**Computed work function, density of states near the Fermi level and net spin moment per atom for films with (110) faces**

For 10 films with (110) faces, the work function, density of states near the Fermi level and net spin moment per atom were obtained from rVV10 calculations in VASP 6.6.1 and are collected in the following table. The atomic positions and cell parameters had been optimized with PBEsol before these calculations were performed.

```
crystal	crystal structure	film	work function (eV)	DOS within 0.2 eV of the Fermi level (states/eV per atom)	net moment per atom (μB)
BaMnAu2(110)	P4/mmm	9.7 Å	2.89	0.7	1.100
Mn2CdSi(110)	P4/mmm	7.7 Å	4.60	0.7	1.194
TiCu2Au(110)	P4/mmm	8.9 Å	4.69	0.9	0.097
Co4AgPd(110)	–	7 Å, Ag at the surface	4.89	0.9	1.211
FeW3(110)	Fm-3m	4.4 Å	4.90	1.2	0.308
AlCo2Cu2(110)	Imm2	4.1 Å	4.90	0.8	0.577
FeNi(110)	P4/mmm	10.5 Å	4.90	0.9	1.636
Co4CuPd(110)	–	7 Å, Cu at the surface	4.91	0.9	1.213
Fe3Pd(110)	Fm-3m	8.3 Å	4.97	1.0	2.171
Co4PdIr(110)	–	7 Å, Ir at the surface	5.26	1.3	1.362
```

The largest work function in the table is found for Co4PdIr(110) (5.26 eV), and the smallest for BaMnAu2(110) (2.89 eV). On the whole, crystals with a higher density of states near the Fermi level are found to have a larger work function. An exception is found for TiCu2Au(110) and AlCo2Cu2(110). The density of states near the Fermi level of TiCu2Au(110) is higher (0.9 states/eV per atom against 0.8 states/eV per atom), yet its work function is smaller (4.69 eV against 4.90 eV). The trend is not followed by FeW3(110) and Co4CuPd(110) either. With 1.2 states/eV per atom, FeW3(110) has the higher density of states near the Fermi level of the two (compared with 0.9 states/eV per atom for Co4CuPd(110)), but its work function of 4.90 eV is smaller than that of Co4CuPd(110), 4.91 eV.